# Comparing crystals of space group Pmm2 by formation energy, lattice parameter a and minimum optical phonon frequency

The table below lists the formation energy, lattice parameter a and minimum optical phonon frequency of 8 crystals of space group Pmm2. All values were calculated with LDA in GPAW.

\begin{tabular}{lrrr}
\hline
crystal & formation energy (eV/atom) & a (Å) & min. optical phonon at Γ (cm⁻¹) \\
\hline
MgZn2CdO4 & -1.8595 & 3.25 & 72 \\
Al4AsP3 & -0.5718 & 3.88 & 97 \\
AlGaSbP & -0.2577 & 4.06 & 74 \\
In4AsP3 & -0.2204 & 4.15 & 53 \\
SiGeSn2 & 0.1040 & 4.19 & 50 \\
ZnCdTeSe & -0.4651 & 4.20 & 47 \\
CdSnTeSe & -0.3174 & 4.28 & 43 \\
Cd3HgTe2Se2 & -0.3754 & 4.41 & 23 \\
\hline
\end{tabular}

At 97 cm⁻¹, the minimum optical phonon frequency of Al4AsP3 is the highest in this set, while Cd3HgTe2Se2 has the lowest minimum optical phonon frequency, 23 cm⁻¹. Across most of the table, the crystals with a larger lattice parameter a are the ones with a lower minimum optical phonon frequency. One exception is Al4AsP3 compared with MgZn2CdO4: its lattice parameter a is larger, 3.88 Å against 3.25 Å, but its minimum optical phonon frequency of 97 cm⁻¹ is higher than the 72 cm⁻¹ of MgZn2CdO4. Taken together, the 3 crystals in the table that contain selenium have a mean minimum optical phonon frequency of 38 cm⁻¹. For the other crystals, the mean is 69 cm⁻¹.